# Product of resistivity and mean free path and lattice parameter c, calculated for crystals of the WC type

This table holds calculated product of resistivity and mean free path and lattice parameter c for 6 crystals of the WC type. The method was r2SCAN, and the program was VASP 6.6.1. Mean atomic mass needs no calculation and is derived from the formula.

| crystal | mean atomic mass (u) | resistivity × mean free path (×10⁻¹⁶ Ω m²) | c (Å) |
|---|---|---|---|
| RuOs | 145.6 | 5.1 | 4.294 |
| WC | 97.9 | 26.8 | 2.834 |
| WP | 107.4 | 10.6 | 3.192 |
| MoP | 63.5 | 11.5 | 3.179 |
| PtRu | 148.1 | 5.3 | 4.403 |
| RuRe | 143.6 | 5.8 | 4.338 |

As a rule, though not in every case, the crystals with a higher mean atomic mass have a smaller product of resistivity and mean free path. WC and MoP go against this tendency. The mean atomic mass of WC is 97.9 u and that of MoP is 63.5 u, but the product of resistivity and mean free path of WC, 26.8 ×10⁻¹⁶ Ω m², is larger than that of MoP, 11.5 ×10⁻¹⁶ Ω m². WC has the largest product of resistivity and mean free path in the table, 26.8 ×10⁻¹⁶ Ω m². The smallest belongs to RuOs, with 5.1 ×10⁻¹⁶ Ω m².